Calculated distance to the site's neighbours, density of states near the Fermi level, substitution energy and maximum atomic spin moment of vanadium-doped crystals

Calculations with PBEsol, carried out in VASP 6.6.1, provided the distance to the site's neighbours, density of states near the Fermi level, substitution energy and maximum atomic spin moment of the 7 vanadium-doped crystals given in the table.

| crystal | crystal structure | defect | mean distance to neighbours (Å) | DOS within 0.4 eV of the Fermi level (states/eV per atom) | substitution energy (eV) | max. spin moment of an atom (μB) |
|---|---|---|---|---|---|---|
| Co3Mo | P6_3/mmc | V-doped, cell of 24 atoms | 2.4913 | 0.91 | -0.5 | 0.3 |
| NbS2 | – | V-doped, sheet, cell of 36 atoms | 2.3764 | 0.51 | 0.6 | 0.4 |
| MgTaZnRe | F-43m | V-doped, cell of 32 atoms | 2.7667 | 0.62 | 1.1 | 1.3 |
| TaSi3C4 | P3m1 | V-doped, cell of 32 atoms | 1.9682 | 0.34 | 1.3 | 0.6 |
| Ti2Nb2CN3 | Pmmm | V-doped, cell of 32 atoms | 2.1515 | 0.44 | 1.7 | 1.0 |
| ScN | rock salt | V-doped, cell of 32 atoms | 2.1259 | 0.19 | 1.9 | 0.3 |
| ScTaN2 | P6_3/mmc | V-doped, cell of 32 atoms | 2.1511 | 0.14 | 2.9 | 1.7 |

In general, a higher density of states near the Fermi level is accompanied by a lower substitution energy. An exception to this trend is V-doped MgTaZnRe: its density of states near the Fermi level is higher than that of V-doped NbS2 (0.62 states/eV per atom vs 0.51 states/eV per atom), yet its substitution energy is higher (1.1 eV vs 0.6 eV). Of the crystals listed, V-doped Co3Mo has the highest density of states near the Fermi level (0.91 states/eV per atom) and V-doped ScTaN2 the lowest density of states near the Fermi level (0.14 states/eV per atom). A mean density of states near the Fermi level of 0.26 states/eV per atom is obtained for the 3 crystals that contain nitrogen, compared with 0.59 states/eV per atom for the rest. All defects were treated as neutral. Their energies are given for exchange of atoms with the pure elements.